Values: minimum direct gaps of 19 crystals of four elements, obtained from PBE calculations run in Quantum ESPRESSO. Structures: relaxed with PBEsol before these calculations. No calculation is needed for the mean atomic mass: the formula gives it.

| crystal | structure | minimum direct gap (eV) | mean atomic mass (u) |
|---|---|---|---|
| LuTa2AlO8 | P2 | 4.03 | 57.7 |
| Zr2HfTiO8 | I-42m | 3.64 | 44.7 |
| HfSnPb2O6 | I4mm | 2.75 | 80.8 |
| ZrGa2PbO6 | R32 | 2.68 | 53.4 |
| Al4GaInN6 | Cm | 2.45 | 31.4 |
| PbSbAsO6 | P-31c | 2.45 | 55.5 |
| Cs2AgBiBr6 | Fm-3m | 2.30 | 106.2 |
| MgZnSn2O6 | R3 | 2.17 | 42.3 |
| Li2NbBiO6 | R-3 | 1.76 | 41.2 |
| ZrTiN2O | Cm | 1.52 | 36.6 |
| K2NbBiO6 | R3 | 1.42 | 47.6 |
| YSc2Ga3N6 | P3m1 | 1.37 | 39.3 |
| CdPbSeS | Pmm2 | 1.35 | 107.7 |
| YScAl2N4 | R3m | 1.24 | 30.5 |
| CdSnH2O4 | Pm | 1.16 | 37.1 |
| Sr2ScNbO6 | P4/mmm | 0.97 | 40.9 |
| LiZr2BiSe6 | Pmm2 | 0.91 | 87.2 |
| B3BiSbAs | P3m1 | 0.56 | 73.0 |
| GaAgHg2S4 | Pmn2_1 | 0.22 | 88.4 |

The minimum direct gap ranges from 0.22 eV for GaAgHg2S4 to 4.03 eV for LuTa2AlO8. These data show no clear trend of mean atomic mass with minimum direct gap. Similar in minimum direct gap, at 1.37 eV and 1.35 eV, YSc2Ga3N6 and CdPbSeS differ clearly in mean atomic mass, at 39.3 u and 107.7 u.